**Change in volume per atom, distance to the site's neighbours and maximum gap near the Fermi level for a set of silicon-doped crystals**

Table contents: change in volume per atom, distance to the site's neighbours and maximum gap near the Fermi level of 9 silicon-doped crystals, from r2SCAN calculations performed with the unnamed plane-wave code.

```
crystal    crystal structure                      defect  change in volume (%)  mean distance to neighbours (Å)  max. gap near the Fermi level (eV)
CdTe                wurtzite  Si-doped, cell of 36 atoms                −1.513                           2.5830                               1.023
AlGa4InP6                 R3  Si-doped, cell of 24 atoms                −0.593                           2.2732                               1.590
CdGeP2                 I-42d  Si-doped, cell of 40 atoms                −0.549                           2.2630                               1.348
ZnGeAs2                I-42d  Si-doped, cell of 32 atoms                −0.366                           2.3884                               0.567
In2AsP                 P-4m2  Si-doped, cell of 32 atoms                −0.199                           2.5608                               0.521
Al6Ge5                  R-3c  Si-doped, cell of 44 atoms                −0.120                           2.5461                               0.455
AlGa5N6                   Cm  Si-doped, cell of 48 atoms                −0.001                           1.7781                               2.739
LiC2O2                  C2/m  Si-doped, cell of 50 atoms                 1.624                           1.5536                               1.925
KPH2O4                  Fdd2  Si-doped, cell of 32 atoms                 2.667                           1.6324                               5.300
```

In most cases the maximum gap near the Fermi level is smaller where the distance to the site's neighbours is larger. For Si-doped CdTe and Si-doped Al6Ge5 the trend does not hold: Si-doped CdTe has the larger distance to the site's neighbours (2.5830 Å, 2.5461 Å for Si-doped Al6Ge5), and its maximum gap near the Fermi level of 1.023 eV is larger than the 0.455 eV of Si-doped Al6Ge5. Among the listed crystals, maximum gap near the Fermi level is largest for Si-doped KPH2O4 (5.300 eV) and smallest for Si-doped Al6Ge5 (0.455 eV). Averaged over the 3 crystals that contain germanium, the maximum gap near the Fermi level is 0.790 eV. The other crystals average 2.183 eV.